Crystals of space group P321 that contain fluorine: lattice parameter a and band gap on the k-point mesh

For this exercise I calculated the lattice parameter a and band gap on the k-point mesh of 12 crystals of space group P321 that contain fluorine with PBE+U, running VASP 6.6.1, and collected the results in the table below. Gaps under 0.1 eV are given as zero. Unlike the other columns, the mean atomic mass needs no calculation beyond the formula.

| crystal | a (Å) | gap on the k-point mesh (eV) | mean atomic mass (u) |
|---|---|---|---|
| LiGaCoF6 | 8.700 | 3.64 | 27.73 |
| LiVCuF6 | 8.731 | 0.00 | 26.16 |
| LiVCoF6 | 8.763 | 2.41 | 25.64 |
| LiScNiF6 | 8.874 | 5.84 | 24.95 |
| LiNi6Ag2F18 | 8.980 | 0.00 | 33.96 |
| NaGaFeF6 | 9.014 | 2.99 | 29.17 |
| AlCoAgF6 | 9.049 | 2.26 | 34.20 |
| NaTiFeF6 | 9.212 | 0.29 | 26.74 |
| VNiAgF6 | 9.284 | 1.95 | 36.83 |
| NaInNiF6 | 9.323 | 4.31 | 34.50 |
| NaCrAgF6 | 9.397 | 0.32 | 32.98 |
| NaInCoF6 | 9.400 | 2.90 | 34.53 |

The lattice parameter a ranges from 8.700 Å for LiGaCoF6 up to 9.400 Å for NaInCoF6. A larger lattice parameter a tends to come with a higher mean atomic mass here, although the pattern is not strict. Compare LiScNiF6 with LiGaCoF6: with lattice parameter a values of 8.874 Å and 8.700 Å, the lattice parameter a of LiScNiF6 is larger. Its mean atomic mass, however, is lower, at 24.95 u against 27.73 u.